The table lists the Young's modulus and elastic constant C33 of 9 crystals that contain platinum. All values were calculated with PET-OMat-S in UPET.

```
crystal      structure  Young's modulus (GPa)  C33 (GPa)
PtAs         NiAs type                     47     256.79
Au5Pt3            P4mm                     71     189.54
LaPt2Si           R-3m                     87     152.92
ThPtPb           P-62m                     97     151.05
CoCu6Pt          P-6m2                    134     254.44
TiAl2Pt3         P-3m1                    135     218.77
CoNi2PtSi2        P3m1                    157     264.47
Mn3FePt12       P4/mmm                    201     258.71
Al6Co3PtRu2     P4/mmm                    227     295.65
```

Al6Co3PtRu2 has the highest elastic constant C33 here, 295.65 GPa. ThPtPb has the lowest, 151.05 GPa. A higher elastic constant C33 usually means a higher Young's modulus in this table. The link is a tendency, not an exact one. An exception appears with PtAs and ThPtPb. Of the two, PtAs has the higher elastic constant C33: 256.79 GPa versus 151.05 GPa. Its Young's modulus, however, is lower: 47 GPa versus 97 GPa. The elastic constant C33 of PtAs is 256.79 GPa, and that of Mn3FePt12 is 258.71 GPa. These are close. The Young's modulus is not: 47 GPa for PtAs, 201 GPa for Mn3FePt12.